### Calculated transverse speed of sound and elastic constant C11 for crystals of space group P6_3/mmc

These 13 crystals of space group P6_3/mmc are listed with their transverse speed of sound and elastic constant C11, which we calculated with PBEsol in the unnamed plane-wave code.

| crystal | transverse speed of sound (km/s) | C11 (GPa) |
|---|---|---|
| RbBiTe2 | 1.554 | 45 |
| GaInS3 | 2.469 | 111 |
| ThHg2 | 1.647 | 157 |
| Si | 5.098 | 185 |
| CeNiAs | 2.565 | 206 |
| Zr2AlC | 4.234 | 275 |
| MnAl2Si | 4.601 | 300 |
| Ti2RuC | 3.310 | 381 |
| Ti3SiC2 | 5.715 | 386 |
| Ti2Al3C4 | 6.192 | 416 |
| Ta2Al3C4 | 4.350 | 447 |
| LiTaO2 | 3.427 | 479 |
| TiMoN2 | 5.503 | 570 |

Looking at elastic constant C11, the range runs from 45 GPa for RbBiTe2 up to 570 GPa for TiMoN2. On the whole, the crystals with a higher elastic constant C11 are also the ones with a higher transverse speed of sound. Ti2RuC breaks this: its elastic constant C11 is higher than that of Si, 381 GPa against 185 GPa, yet its transverse speed of sound is lower, 3.310 km/s against 5.098 km/s. The mean elastic constant C11 is 438 GPa for the 4 crystals that contain titanium and 245 GPa for all the others. Same elastic constant C11 roughly, 381 GPa for Ti2RuC and 386 GPa for Ti3SiC2, but a clear gap in transverse speed of sound, 3.310 km/s against 5.715 km/s.